This record gives calculated densities of states near the Fermi level for 12 crystals of space group I4/mmm. The calculations were run in FLEUR with LDA (VWN). Structural relaxation had been done separately, with r2SCAN. The mean atomic mass was not a result of the calculations. It followed from the chemical formula.

```
crystal    DOS within 0.2 eV of the Fermi level (states/eV per atom)  mean atomic mass (u)
Zr4TiC2N3                                                        0.3                    48
Zr4CrC2N3                                                        0.3                    48
V7Ni                                                             1.0                    52
V7Ru                                                             1.1                    57
Zr4HfC2N3                                                        0.3                    61
Zr2TaC2N                                                         0.3                    67
YRu2P2                                                           0.4                    71
Ti3Ru4                                                           1.1                    78
WSi2                                                             0.1                    80
Nb2Mo                                                            0.9                    94
NiAuSn                                                           0.7                   125
HfTaGe                                                           0.5                   144
```

Sorting the entries by mean atomic mass did not bring any order into the density of states near the Fermi level. Of the entries, 4 contain zirconium. Their mean density of states near the Fermi level was 0.3 states/eV per atom, against 0.7 states/eV per atom for the others.

No conclusion was drawn on whether all listed crystals could be made, since calculations of this kind did not address that, and some were hypothetical.